Listed below are maximum atomic spin moment and maximum gap near the Fermi level of 6 point defects in crystals that contain tungsten. All values were calculated with PBEsol using SIESTA. Relaxation of the structures was done earlier, with PBE.

<table>
<tr><th>crystal</th><th>crystal structure</th><th>defect</th><th>max. spin moment of an atom (μB)</th><th>max. gap near the Fermi level (eV)</th></tr>
<tr><td>WO3</td><td>P4/nmm</td><td>W vacancy, cell of 31 atoms</td><td>2.1</td><td>0.61</td></tr>
<tr><td>HfWO5</td><td>Pmma</td><td>W vacancy, cell of 27 atoms</td><td>1.1</td><td>1.00</td></tr>
<tr><td>SrWO4</td><td>I4_1/a</td><td>W vacancy, cell of 23 atoms</td><td>1.5</td><td>1.47</td></tr>
<tr><td>CsInWMoO8</td><td>P3m1</td><td>Cs interstitial, cell of 37 atoms</td><td>0.3</td><td>3.33</td></tr>
<tr><td>La2HfWO8</td><td>Pc</td><td>La vacancy (site 1 of 2), cell of 23 atoms</td><td>0.7</td><td>2.07</td></tr>
<tr><td>WTe2</td><td>–</td><td>8.33% In, sheet</td><td>0.1</td><td>0.26</td></tr>
</table>

The table shows no clear tendency connecting maximum gap near the Fermi level with maximum atomic spin moment. At the ends of the maximum atomic spin moment range stand WTe2 with 8.33% In, with 0.1 μB, and the W vacancy in WO3, with 2.1 μB.